## Calculated mean nearest-neighbour distance, density and band gap for crystals of space group R-3

The mean nearest-neighbour distance, density and band gap of 11 crystals of space group R-3 were calculated with PBE+D3(BJ), using GPAW, and are collected in the table. The column for mean atomic mass is derived from the formula and does not depend on the calculations.

| crystal | mean nearest-neighbour distance (Å) | density (g/cm³) | mean atomic mass (u) | band gap (eV) |
|---|---|---|---|---|
| CrGeTe3 | 2.5903 | 6.360 | 101.49 | 0.00 |
| HgSnS3 | 2.5041 | 6.095 | 83.10 | 0.56 |
| AsHSe3 | 2.1580 | 5.848 | 62.57 | 0.00 |
| ZrHf2S6 | 2.5426 | 5.458 | 71.17 | 0.77 |
| SbI3 | 3.0177 | 5.169 | 125.62 | 2.01 |
| AlGaO3 | 1.8976 | 5.121 | 28.94 | 3.80 |
| YI3 | 3.0168 | 4.740 | 117.40 | 2.64 |
| ZnCdC2O6 | 1.4795 | 4.676 | 29.78 | 3.24 |
| AsHS3 | 1.9876 | 3.522 | 34.42 | 0.00 |
| VCl3 | 2.3697 | 2.992 | 39.32 | 0.00 |
| TiCl3 | 2.4105 | 2.882 | 38.55 | 0.00 |

The band gap shows no systematic dependence on the mean atomic mass among these crystals.